Crystals that contain germanium and their volume per atom, formation energy and maximum atomic spin moment

Below you will find 15 crystals that contain germanium. Their volume per atom, formation energy and maximum atomic spin moment were computed with PBE+U in VASP. We list the mean atomic mass for reference. It is obtained from the formula alone. Whether all of these crystals can be made is not something these calculations answer. Some of them exist only on paper so far.

```
crystal	structure	volume per atom (Å³)	formation energy (eV/atom)	max. spin moment of an atom (μB)	mean atomic mass (u)
CaV2GeO8	C2/c	13.7	-2.53	0.0	29
Na2VGeO5	P4/nmm	13.1	-2.28	1.0	28
Na3VGe2O7	P6_3/mmc	15.1	-2.09	1.9	29
SrV2GeO6	Cc	13.4	-2.58	1.9	36
Co2Ag2Ge2O7	Ama2	14.2	-1.43	2.7	45
MgCo3Ge2O8	P-3m1	11.4	-1.91	2.7	34
CsCrGeO4	Pna2_1	18.7	-2.07	2.9	46
CaCo2Ge2O8	Cc	14.6	-1.99	3.0	33
Ca2CrGeO5	Cm	14.0	-2.64	3.7	32
K2Mn3Ge5O14	P-1	14.7	-2.11	4.6	35
Mg3MnGe2O8	P2_1/c	11.6	-2.57	4.6	29
EuV6Ge6	P6/mmm	15.9	-0.31	6.6	69
EuAl7Ge3	R-3c	20.1	0.00	6.7	51
Eu3GeO5	R3m	17.0	-2.90	6.7	68
Gd2AlGe2	C2/c	22.0	-0.71	7.0	97
```

The maximum atomic spin moment ranges from 0.0 μB for CaV2GeO8 up to 7.0 μB for Gd2AlGe2. On the whole, a higher mean atomic mass goes with a larger maximum atomic spin moment in this table. Expect some exceptions.

Not every pair follows this. For SrV2GeO6 the mean atomic mass is 36 u and the maximum atomic spin moment is 1.9 μB. For Mg3MnGe2O8 they are 29 u and 4.6 μB. So the higher mean atomic mass here comes with the smaller maximum atomic spin moment. Averaged over the 12 crystals that contain oxygen, the maximum atomic spin moment is 3.0 μB, compared with 6.8 μB for the rest.